# Crystals that contain nitrogen, with calculated Poisson's ratio, longitudinal speed of sound and Debye temperature

For 9 crystals that contain nitrogen, the Poisson's ratio, longitudinal speed of sound and Debye temperature were calculated with PET-MAD-S 1.6 in UPET 0.3.1 and collected in the table below. The column of mean atomic masses was obtained from the formulas, not from the calculations.

```
crystal,structure,mean atomic mass (u),Poisson's ratio,longitudinal speed of sound (km/s),elastic Debye temperature (K)
WMoN2,P3m1,77.0,0.3765,5.52,362
HfTa2Nb4N7,Cm,72.1,0.2911,6.24,506
ZrTaNb4N6,Cm,60.7,0.1794,7.64,701
ZrNbN2,Fd-3m,53.0,0.3066,6.91,538
TiInN2,P4/nmm,47.7,0.2437,7.32,629
Y3Al2InN6,Cm,43.3,0.2927,6.35,468
AlGa3P2N2,P3m1,40.8,0.2676,6.78,506
Sc2AlGaN4,Cm,30.3,0.2223,8.98,817
ScAl3Ga2N6,Cm,29.1,0.2783,8.63,705
```

Sc2AlGaN4 showed the highest longitudinal speed of sound in the table (8.98 km/s), while the lowest longitudinal speed of sound, 5.52 km/s, was found for WMoN2. Crystals with a higher Debye temperature tended to have a higher longitudinal speed of sound as well. An exception was HfTa2Nb4N7: its Debye temperature of 506 K was higher than the 468 K of Y3Al2InN6, yet its longitudinal speed of sound, 6.24 km/s, was lower than that of Y3Al2InN6, 6.35 km/s.